# Computed mean nearest-neighbour distance and shear modulus for crystals of space group P4/mmm that contain selenium

This table gives calculated mean nearest-neighbour distance and shear modulus for 9 crystals of space group P4/mmm that contain selenium. The calculations used r2SCAN and were run in VASP 6.6.1.

```
crystal     mean nearest-neighbour distance (Å)  shear modulus (GPa)
Pt2SeS                                   2.5703                 39.5
CaMgSe2                                  2.8662                 39.3
Ca2SeS                                   2.9131                 37.8
GePbSe2                                  2.9592                 35.8
Sn3PbSe2S2                               2.9777                 31.0
CaSnSe2                                  2.9921                 30.4
Pb2TeSe                                  3.1783                 27.7
HgCdSe2                                  2.8583                 25.1
K4SeS                                    3.2472                  9.2
```

The shear modulus is highest for Pt2SeS (39.5 GPa) and lowest for K4SeS (9.2 GPa). Crystals with a higher shear modulus tend to have a smaller mean nearest-neighbour distance. Compare GePbSe2 and HgCdSe2. The shear modulus is 35.8 GPa for GePbSe2 and 25.1 GPa for HgCdSe2, so GePbSe2 has the higher shear modulus. Still, its mean nearest-neighbour distance of 2.9592 Å is larger than the 2.8583 Å of HgCdSe2.